Computed longitudinal speed of sound, shear modulus, mean nearest-neighbour distance and formation energy across crystals of space group Pmm2

The table below lists the longitudinal speed of sound, shear modulus, mean nearest-neighbour distance and formation energy of 18 crystals of space group Pmm2. All values were calculated with SevenNet-l3i5 in SevenNet.

```
crystal       longitudinal speed of sound (km/s)  shear modulus (GPa)  mean nearest-neighbour distance (Å)  formation energy (eV/atom)
Al3GaSb2As2                                 4.58                23.25                                2.565                      −0.282
Zn3HgTe3S                                   3.44                17.71                                2.556                      −0.422
BaSrZrTiO6                                  6.45                71.72                                2.127                      −3.161
BaZr2SnO6                                   5.59                51.54                                2.175                      −2.805
TaWCN                                       5.74               143.44                                2.207                      −0.506
NaYZr2O6                                    4.96                14.78                                2.086                      −3.049
Al3BAs2P2                                   6.37                42.42                                2.274                      −0.352
TaNb3As2P2                                  6.02                83.84                                2.587                      −0.798
Al4NiRh2Ir                                  5.50                44.21                                2.564                      −0.973
In3SbAsP                                    3.75                20.94                                2.666                      −0.194
Fe3CoNi5Pt3                                 4.86                67.89                                2.510                      −0.137
Au3Pd3Sn2                                   3.16                13.51                                2.835                      −0.280
Cu3Pd3Sn2                                   3.98                23.72                                2.697                      −0.293
In4SbAsP2                                   3.95                23.79                                2.650                      −0.196
WMoN2                                       6.07                84.52                                2.195                      −0.225
Zr2HfVN4                                    6.79               106.71                                2.191                      −1.513
BaSrTiSnO6                                  6.38                81.61                                2.134                      −2.653
ZnBe2CdTeSe3                                4.13                23.50                                2.391                      −0.613
```

The formation energy spans from −3.161 eV/atom for BaSrZrTiO6 to −0.137 eV/atom for Fe3CoNi5Pt3. The mean nearest-neighbour distance and the formation energy move mostly in the same direction: a larger mean nearest-neighbour distance usually goes with a higher formation energy. Compare TaNb3As2P2 with WMoN2: although TaNb3As2P2 has the larger mean nearest-neighbour distance, 2.587 Å as opposed to 2.195 Å, its formation energy (−0.798 eV/atom) is lower than that of WMoN2 (−0.225 eV/atom). A further exception is Cu3Pd3Sn2: its mean nearest-neighbour distance of 2.697 Å is larger than that of Fe3CoNi5Pt3 (2.510 Å), yet its formation energy of −0.293 eV/atom is lower than that of Fe3CoNi5Pt3, which is −0.137 eV/atom.